**Data on crystals that contain lutetium: density and formation energy**

For 9 crystals that contain lutetium, the density and formation energy given here were obtained from r2SCAN+SOC calculations carried out with the unnamed code.

| crystal | density (g/cm³) | formation energy (eV/atom) |
|---|---|---|
| LuAl3 (P6_3/mmc) | 5.8 | -0.4327 |
| ThLuAl6 (P-6m2) | 5.9 | -0.4159 |
| Lu2AlSi2 (Immm) | 7.6 | -0.7442 |
| LuTaS2 (P-6m2) | 8.4 | -1.1399 |
| Lu2BiP (P4/nmm) | 8.6 | -0.9682 |
| Lu2BiAs (P4/nmm) | 8.8 | -0.8566 |
| Lu3Sb2S (P-3m1) | 8.9 | -1.4674 |
| Lu2BiN (P4/nmm) | 11.0 | -1.4323 |
| LuTaN2 (P6_3/mmc) | 13.8 | -1.7250 |

- At one end of the range stands LuTaN2, whose density of 13.8 g/cm³ is the highest in the table, and at the other end LuAl3, with 5.8 g/cm³.
- The formation energy and the density tend to move in opposite directions: where the formation energy is higher, the density is mostly lower.
- The tendency does not hold for every pair. Lu2BiAs has the higher formation energy (-0.8566 eV/atom against -1.1399 eV/atom for LuTaS2), yet its density of 8.8 g/cm³ is higher than that of LuTaS2, at 8.4 g/cm³.